Calculated mean nearest-neighbour distance and surface energy for films with (11-20) faces

What follows is a table of mean nearest-neighbour distance and surface energy for 11 films with (11-20) faces, all of it calculated with MACE-MPA-0 in MACE.

```
crystal           crystal structure    film  mean nearest-neighbour distance (Å)  surface energy (J/m²)
CaSi2(11-20)                   R-3m   7.7 Å                               2.5685                   0.87
LiBC(11-20)                P6_3/mmc   5.5 Å                               1.7187                   2.69
HgCdTe2(11-20)                 P3m1   4.7 Å                               2.8020                   0.10
Ga2CO(11-20)                    R3m   4.9 Å                               1.9162                   0.93
CaZn2SbAs(11-20)               P3m1   6.4 Å                               2.6486                   0.54
MgZnO2(11-20)                  P3m1   8.2 Å                               1.9482                   1.14
NbN(11-20)                  WC type  14.8 Å                               2.1858                   2.40
Si2GeC(11-20)                  P3m1   6.9 Å                               2.0128                   0.71
Si5C3(11-20)                    R3m   7.9 Å                               1.8452                   1.25
In2SbP(11-20)                  R-3m   4.0 Å                               2.6806                   0.30
EuGe2(11-20)                 P6/mmm   4.4 Å                               2.8254                   0.66
```

The surface energies range from 0.10 J/m² for HgCdTe2(11-20) up to 2.69 J/m² for LiBC(11-20). Crystals with a higher surface energy mostly turn out to have a smaller mean nearest-neighbour distance. NbN(11-20) and Ga2CO(11-20) break the pattern. With 2.40 J/m², NbN(11-20) has the higher surface energy (against 0.93 J/m² for Ga2CO(11-20)), while its mean nearest-neighbour distance of 2.1858 Å is larger than the 1.9162 Å of Ga2CO(11-20).